## Calculated density of states near the Fermi level and work function for films with (010) faces

Density of states near the Fermi level and work function of 17 films with (010) faces, from LDA calculations in SIESTA. Prior structure relaxation: PBEsol.

```
crystal        crystal structure                     film  DOS within 0.2 eV of the Fermi level (states/eV per atom)  work function (eV)
ScVSi2(010)               Pmc2_1                   10.1 Å                                                       0.81                 3.4
Hf2V2CN3(010)               C2/m                    7.7 Å                                                       0.65                 3.6
FeNiB(010)                  Ima2                    7.5 Å                                                       0.86                 3.8
MgAl4(010)                   P-1                    9.4 Å                                                       0.47                 4.0
HfTiGe2(010)                Amm2                    5.7 Å                                                       0.88                 4.1
TiAl2(010)                  Cmmm                   18.1 Å                                                       0.46                 4.2
CuAuTe(010)                 Cmcm                   17.7 Å                                                       0.23                 4.4
NiPdSi2(010)              Pmc2_1                   11.7 Å                                                       0.47                 4.5
TiIrSi(010)                 Pnma                    5.8 Å                                                       0.82                 4.5
Ta2WMo2(010)                Fmmm                    9.1 Å                                                       0.80                 4.6
RhIr3(010)                  C2/m                    6.8 Å                                                       1.56                 4.6
Fe2Sb3As(010)                  –  13 Å, As at the surface                                                       0.67                 4.8
Co2SbAs(010)                  Cm                    5.5 Å                                                       1.13                 4.8
PtIrSiGe(010)             P2_1/m                    3.6 Å                                                       0.45                 4.8
NiPtSiGe(010)             Pmc2_1                   17.7 Å                                                       0.39                 4.8
FeCo(010)                   Cmme                    7.9 Å                                                       1.24                 5.0
Pd7Se2(010)               P2_1/c                    8.0 Å                                                       0.68                 5.2
```

Pd7Se2(010) has the largest work function (5.2 eV), and ScVSi2(010) has the smallest work function (3.4 eV). Between density of states near the Fermi level and work function there is no clear trend in these data. Similar density of states near the Fermi level, different work function: ScVSi2(010) has 0.81 states/eV per atom and 3.4 eV, TiIrSi(010) has 0.82 states/eV per atom and 4.5 eV.